# Calculated formation energy and minimum optical phonon frequency for crystals that contain silver

For 12 crystals that contain silver, formation energy and minimum optical phonon frequency were calculated with PET-MAD-S 1.6 in UPET. The table sums up what came out.

| crystal | structure | formation energy (eV/atom) | min. optical phonon at Γ (cm⁻¹) |
|---|---|---|---|
| BaGaAgF6 | P312 | -2.971 | -34.1 |
| NaAgF2 | R-3m | -2.065 | 82.3 |
| LiAl2AgS4 | I-4 | -1.216 | 67.0 |
| Sr2Ag2SbAs | P-6m2 | -0.888 | 40.0 |
| AgBSe2 | I-42d | -0.145 | 26.5 |
| Li2Ag | P6/mmm | -0.136 | -123.7 |
| YAlAg2H8 | I-4 | -0.029 | 53.5 |
| Cu2AgAu | I4/mmm | 0.018 | 92.4 |
| In3Ag3PbSb | Pm | 0.018 | 28.1 |
| In3Ag3BiSb | Pm | 0.036 | 30.6 |
| Cu2AgSb | P3m1 | 0.173 | 24.9 |
| InAgB4C4 | P2/m | 0.210 | 21.0 |

The highest formation energy in the table belongs to InAgB4C4, at 0.210 eV/atom, and the lowest to BaGaAgF6, at -2.971 eV/atom. We could not find any clear link between minimum optical phonon frequency and formation energy in these results. The 3 crystals that contain indium have a mean formation energy of 0.088 eV/atom, against -0.807 eV/atom for the rest. Please keep in mind that the phonon frequencies below use a minus sign for imaginary values. Even one imaginary frequency shows that the structure is unstable in this form.